## Computed surface energy and mean nearest-neighbour distance for films that contain silicon

Below are calculated surface energy and mean nearest-neighbour distance for 12 films that contain silicon. The values come from MACE-MPA-0 calculations run in MACE.

| crystal | crystal structure | film | surface energy (J/m²) | mean nearest-neighbour distance (Å) |
|---|---|---|---|---|
| ZnSiP2(11-20) | P3m1 | 3.7 Å | 0.503 | 2.22 |
| SnGeSiC(11-20) | P3m1 | 3.7 Å | 0.808 | 2.01 |
| CoCuSi4(11-20) | R-3m | 7.7 Å | 0.973 | 2.33 |
| LaNi2SiSn(100) | I4mm | 6.4 Å | 1.148 | 2.47 |
| YAlSi(100) | Cmcm | 6.0 Å | 1.262 | 2.74 |
| CoNi2Si6(001) | Immm | 22.6 Å | 1.328 | 2.32 |
| Si3GeC2(100) | I-4m2 | 9.8 Å | 1.474 | 1.96 |
| Co2NiSi6(10-10) | P-3m1 | 13.2 Å | 1.642 | 2.29 |
| PdPtSi2(010) | Pmc2_1 | 12.1 Å | 1.748 | 2.41 |
| Ta2NbSi6(001) | C222 | 19.8 Å | 1.945 | 2.59 |
| CrCoSi2(001) | P2_1 | 9.1 Å | 2.060 | 2.32 |
| ZrCo2Si2(100) | I4/mmm | 3.7 Å | 2.300 | 2.32 |

In the table, ZnSiP2(11-20) has the lowest surface energy, 0.503 J/m², and ZrCo2Si2(100) the highest, 2.300 J/m². The surface energy does not follow the mean nearest-neighbour distance in any clear way. CoCuSi4(11-20) and ZrCo2Si2(100) have nearly the same mean nearest-neighbour distance (2.33 Å and 2.32 Å) but clearly different surface energies (0.973 J/m² and 2.300 J/m²).